Elastic constant C13 and minimum optical phonon frequency across crystals of three elements

For 18 crystals of three elements, the table gives elastic constant C13 and minimum optical phonon frequency. Everything in it was computed with PET-MAD-S 1.6 in UPET.

| crystal | C13 (GPa) | min. optical phonon at Γ (cm⁻¹) |
|---|---|---|
| VMo2N3 (R32) | 133 | 220 |
| HfTiH4 (R-3m) | 93 | 147 |
| MgZr2Ti (P4/mmm) | 57 | 99 |
| Ti3Nb2Al11 (P4mm) | 70 | 88 |
| Ta5MoC6 (P-3m1) | 201 | 67 |
| ZnPtSn2 (P-3m1) | 44 | 62 |
| NaAlGa3 (P6/mmm) | 43 | 60 |
| Pt5PbSb (P4/mmm) | 125 | 50 |
| LiAgCl3 (R3c) | 27 | 48 |
| MgAgP (P4/nmm) | 65 | 42 |
| MgBeSe2 (R-3m) | 33 | 42 |
| Cd4PbS5 (I4/mmm) | 47 | 39 |
| InTl3C3 (P-6m2) | 32 | 36 |
| In5AsP4 (R3m) | 37 | 35 |
| AlTlBi2 (P4/mmm) | 30 | 24 |
| YH2Cl (P6/mmm) | -8 | -103 |
| MoTeO6 (P4mm) | 38 | -131 |
| LiPbAs (P4_2/mmc) | 25 | -138 |

At the top end for minimum optical phonon frequency is VMo2N3 with 220 cm⁻¹. At the bottom is LiPbAs with -138 cm⁻¹. Broadly, the crystals with a higher minimum optical phonon frequency are the ones with a higher elastic constant C13, though there are exceptions.

LiAgCl3 and MoTeO6 go against it. The minimum optical phonon frequency of LiAgCl3 is higher than that of MoTeO6 (48 cm⁻¹ and -131 cm⁻¹), but the elastic constant C13 of LiAgCl3 is lower: 27 GPa compared with 38 GPa. A further case is MgZr2Ti versus Pt5PbSb: with 99 cm⁻¹ against 50 cm⁻¹, MgZr2Ti has a higher minimum optical phonon frequency, but with 57 GPa against 125 GPa, its elastic constant C13 is lower. One thing to keep in mind with these phonon frequencies: the negative ones stand for imaginary frequencies, which point to the structure being unstable in this form.